### Calculated densities of states near the Fermi level of crystals of space group Pm that contain silicon

Here we list 12 crystals of space group Pm that contain silicon together with their densities of states near the Fermi level. The values are results of LAK calculations that we run in VASP 6.6.1. All structures come from a prior relaxation with r2SCAN. The formula gives the mean atomic mass, so no calculation enters it. Calculations of this kind do not show whether all of these crystals can be made, and some of them exist only on paper.

```json
[
  {"crystal": "HfNiPt2Si4", "mean atomic mass (u)": 92, "DOS within 0.2 eV of the Fermi level (states/eV per atom)": 0.372},
  {"crystal": "NiPt2IrSi4", "mean atomic mass (u)": 94, "DOS within 0.2 eV of the Fermi level (states/eV per atom)": 0.230},
  {"crystal": "HfV2NiSi4", "mean atomic mass (u)": 56, "DOS within 0.2 eV of the Fermi level (states/eV per atom)": 0.544},
  {"crystal": "HfCo2NiSi4", "mean atomic mass (u)": 58, "DOS within 0.2 eV of the Fermi level (states/eV per atom)": 0.521},
  {"crystal": "NiPt2RuSi4", "mean atomic mass (u)": 83, "DOS within 0.2 eV of the Fermi level (states/eV per atom)": 0.330},
  {"crystal": "Ti3PdSi4", "mean atomic mass (u)": 45, "DOS within 0.2 eV of the Fermi level (states/eV per atom)": 0.589},
  {"crystal": "Ti3MoSi4", "mean atomic mass (u)": 44, "DOS within 0.2 eV of the Fermi level (states/eV per atom)": 0.506},
  {"crystal": "Hf2NbNiSi4", "mean atomic mass (u)": 78, "DOS within 0.2 eV of the Fermi level (states/eV per atom)": 0.439},
  {"crystal": "ZrTi2PdSi4", "mean atomic mass (u)": 51, "DOS within 0.2 eV of the Fermi level (states/eV per atom)": 0.404},
  {"crystal": "Zr2TiMoSi4", "mean atomic mass (u)": 55, "DOS within 0.2 eV of the Fermi level (states/eV per atom)": 0.462},
  {"crystal": "Pd2Pt2Si3Ge", "mean atomic mass (u)": 95, "DOS within 0.2 eV of the Fermi level (states/eV per atom)": 0.264},
  {"crystal": "Co2Pt2Si3Ge", "mean atomic mass (u)": 83, "DOS within 0.2 eV of the Fermi level (states/eV per atom)": 0.180}
]
```

The table places Ti3PdSi4 at one end of the density of states near the Fermi level range, with 0.589 states/eV per atom, and Co2Pt2Si3Ge at the other, with 0.180 states/eV per atom. Crystals with a higher density of states near the Fermi level mostly have a lower mean atomic mass. One departure is seen for HfCo2NiSi4, whose density of states near the Fermi level of 0.521 states/eV per atom is higher than the 0.404 states/eV per atom of ZrTi2PdSi4, while its mean atomic mass of 58 u is higher than the 51 u of ZrTi2PdSi4. The tendency also fails for HfV2NiSi4 and Ti3MoSi4. HfV2NiSi4 reaches a higher density of states near the Fermi level than Ti3MoSi4, 0.544 states/eV per atom against 0.506 states/eV per atom, and still ends up with a higher mean atomic mass: 56 u compared with 44 u. For the 5 crystals that contain platinum, the mean density of states near the Fermi level is 0.275 states/eV per atom. For all others it is 0.495 states/eV per atom.